This table gives calculated values, not measured ones: the Young's modulus, Grüneisen parameter and elastic constant C44 of 9 crystals of three elements, obtained with PBEsol in VASP.

| crystal | structure | Young's modulus (GPa) | Grüneisen parameter at 300 K | C44 (GPa) |
|---|---|---|---|---|
| GaAgTe2 | I-42d | 48 | 0.7 | 24.37 |
| ZnHgSe2 | P-4m2 | 53 | 0.6 | 27.63 |
| ZnCdO2 | R3m | 68 | 0.5 | 17.55 |
| NaGaSe2 | R-3m | 68 | 1.6 | 24.17 |
| Ga2SbAs | R3m | 87 | 0.8 | 31.29 |
| YScN2 | R3m | 92 | 0.7 | 25.10 |
| Al2InN3 | P3m1 | 220 | 0.8 | 68.88 |
| HfSiO | P4/nmm | 295 | 2.3 | 100.33 |
| ZrHf2C3 | I4/mmm | 443 | 1.6 | 167.19 |

A larger Grüneisen parameter tends to go with a higher Young's modulus in this table. The tendency does not hold between GaAgTe2 and ZnCdO2: the Grüneisen parameter is 0.7 for GaAgTe2 and 0.5 for ZnCdO2, but the Young's modulus is 48 GPa for GaAgTe2 and 68 GPa for ZnCdO2, so GaAgTe2 has the lower Young's modulus.